The density of states near the Fermi level and maximum shift of a host atom shown in the table for 10 hydrogen interstitials are not measured but computed, using PBEsol as implemented in GPAW 26.7.0.

```
crystal  crystal structure                            defect  DOS within 0.4 eV of the Fermi level (states/eV per atom)  max. shift of a host atom (Å)
Zr                     hcp  H interstitial, cell of 37 atoms                                                      1.092                          0.032
Cu                     fcc  H interstitial, cell of 28 atoms                                                      0.286                          0.040
TiTa2C3               Immm  H interstitial, cell of 31 atoms                                                      0.287                          0.139
ZrCuSiP             P4/nmm  H interstitial, cell of 33 atoms                                                      0.203                          0.142
Ta4NbC5               C2/m  H interstitial, cell of 31 atoms                                                      0.311                          0.147
WGe2                I4/mmm  H interstitial, cell of 28 atoms                                                      0.255                          0.172
Ga2Au         antifluorite  H interstitial, cell of 25 atoms                                                      0.274                          0.306
Ge3Sn                  R3m  H interstitial, cell of 29 atoms                                                      0.154                          0.475
Ga3BAs4               P3m1  H interstitial, cell of 33 atoms                                                      0.106                          0.551
Si4Ge3C               Amm2  H interstitial, cell of 33 atoms                                                      0.139                          1.488
```

As a tendency, the crystals whose density of states near the Fermi level is higher show a smaller maximum shift of a host atom, even if a few do not fit. The H interstitial in Ta4NbC5 and the H interstitial in Cu run against this tendency. The H interstitial in Ta4NbC5 has the higher density of states near the Fermi level (0.311 states/eV per atom against 0.286 states/eV per atom), while its maximum shift of a host atom of 0.147 Å is larger than the 0.040 Å of the H interstitial in Cu. A further exception is the H interstitial in Ga2Au: its density of states near the Fermi level of 0.274 states/eV per atom is higher than the 0.203 states/eV per atom of the H interstitial in ZrCuSiP, yet its maximum shift of a host atom, 0.306 Å, is larger than that of the H interstitial in ZrCuSiP, 0.142 Å. The two ends of the table in density of states near the Fermi level are the H interstitial in Zr, with 1.092 states/eV per atom, and the H interstitial in Ga3BAs4, with 0.106 states/eV per atom, the former having the highest density of states near the Fermi level and the latter the lowest density of states near the Fermi level.